Calculated maximum gap near the Fermi level and distance to the site's neighbours of point defects in crystals that contain antimony

The maximum gap near the Fermi level and distance to the site's neighbours of 17 point defects in crystals that contain antimony are shown below. They were computed with the unnamed code at the PBE level.

```
crystal	crystal structure	defect	max. gap near the Fermi level (eV)	mean distance to neighbours (Å)
YPtSb	half-Heusler	Zr-doped, cell of 24 atoms	0.3	2.72
Al2GaInSb4	P-4m2	3.12% Ge	0.3	2.58
Mg3SbAs	Pmm2	Na-doped, cell of 30 atoms	0.3	3.07
Sb4Te3Se2S	–	As-doped, sheet, cell of 20 atoms	0.4	2.95
Bi3SbTe6	–	Mn-doped, sheet, cell of 20 atoms	0.5	2.86
Bi2Sb2Te2SeS3	–	12.5% Si, sheet	0.5	2.18
GaSb3Te2Se4	–	P-doped, sheet, cell of 20 atoms	0.6	2.40
TaRuSb	half-Heusler	Ir-doped, cell of 24 atoms	0.6	2.70
Al5Sb2As2P	Cm	Ge-doped, cell of 30 atoms	0.7	2.49
KSbSe2	P2/c	Br-doped, cell of 32 atoms	0.8	3.26
Al5BiSb4	I-4m2	Sn-doped, cell of 50 atoms	0.9	2.66
Ti4Co4SbAs3	P-43m	Ta-doped, cell of 24 atoms	1.2	2.47
Na3SbSeS3	R3m	Mo-doped, cell of 32 atoms	1.4	2.29
NaLiNbSbO6	R3	Ti-doped, cell of 40 atoms	2.6	1.99
BaSb2O6	P-31m	Y-doped, cell of 54 atoms	2.7	2.48
K2Al2Sb2O7	P-3m1	Pb-doped, cell of 26 atoms	2.8	2.12
NaSb3F10	P6_3	As-doped, cell of 28 atoms	4.9	1.79
```

- The table shows a tendency. The larger the distance to the site's neighbours, the smaller the maximum gap near the Fermi level, in most cases.
- The tendency does not hold for Br-doped KSbSe2 and Al2GaInSb4 with 3.12% Ge. The distance to the site's neighbours of Br-doped KSbSe2 is larger: 3.26 Å against 2.58 Å. But its maximum gap near the Fermi level is larger: 0.8 eV against 0.3 eV.
- With a distance to the site's neighbours of 2.49 Å, Ge-doped Al5Sb2As2P is close to Y-doped BaSb2O6 at 2.48 Å. Yet the maximum gap near the Fermi level of Ge-doped Al5Sb2As2P is 0.7 eV, against 2.7 eV for Y-doped BaSb2O6.